This table contains 6 crystals that contain iridium with their densities of states near the Fermi level, calculated with BLYP in VASP 6.6.1. Crystal structures were relaxed with PBE before these calculations. The column for mean atomic mass is computed from the formula alone.

| crystal | DOS within 0.2 eV of the Fermi level (states/eV per atom) | mean atomic mass (u) |
|---|---|---|
| CsLaIrO4 (I4mm) | 0.70 | 75.4 |
| RbLaIrO4 (I4mm) | 0.59 | 68.7 |
| CoIr2Ru (C2/m) | 1.18 | 136.1 |
| KLaIrO4 (I4mm) | 0.55 | 62.0 |
| CuHg2Ir (P4/mmm) | 0.42 | 164.2 |
| NaLaIrO4 (I4mm) | 0.52 | 59.7 |

No clear dependence of mean atomic mass on density of states near the Fermi level is apparent in these data. Density of states near the Fermi level increases at every step down the group in the series NaLaIrO4 0.52 states/eV per atom, KLaIrO4 0.55 states/eV per atom, RbLaIrO4 0.59 states/eV per atom, CsLaIrO4 0.70 states/eV per atom. Among the crystals listed, density of states near the Fermi level is highest for CoIr2Ru and lowest for CuHg2Ir, with 1.18 states/eV per atom and 0.42 states/eV per atom respectively.